Computed surface energy and mean nearest-neighbour distance across a set of films with (111) faces

For each of 10 films with (111) faces, the following table gives the surface energy and mean nearest-neighbour distance as calculated with CHGNet 0.3.0 in the chgnet package.

| crystal | crystal structure | film | surface energy (J/m²) | mean nearest-neighbour distance (Å) |
|---|---|---|---|---|
| YSn3(111) | Cu3Au type | 8.0 Å | 0.35 | 3.2440 |
| Cs2PtI6(111) | Fm-3m | 6.5 Å | 0.02 | 3.0074 |
| Au(111) | fcc | 21.6 Å | 0.36 | 2.9186 |
| MgAg3(111) | Cu3Au type | 4.8 Å | 0.37 | 2.8652 |
| Ti(111) | fcc | 14.2 Å | 0.61 | 2.8057 |
| Pd3Sn(111) | Cu3Au type | 6.9 Å | 0.65 | 2.8053 |
| FePd3(111) | Cu3Au type | 11.0 Å | 0.85 | 2.6498 |
| Ru(111) | fcc | 15.2 Å | 1.63 | 2.6395 |
| Mo(111) | bcc | 7.3 Å | 2.42 | 2.5863 |
| Fe(111) | bcc | 12.2 Å | 1.72 | 2.4027 |

There is a general tendency for the mean nearest-neighbour distance to be smaller where the surface energy is higher. This does not hold for YSn3(111) compared with Cs2PtI6(111). With a higher surface energy, 0.35 J/m² versus 0.02 J/m², YSn3(111) nonetheless has a larger mean nearest-neighbour distance, 3.2440 Å versus 3.0074 Å.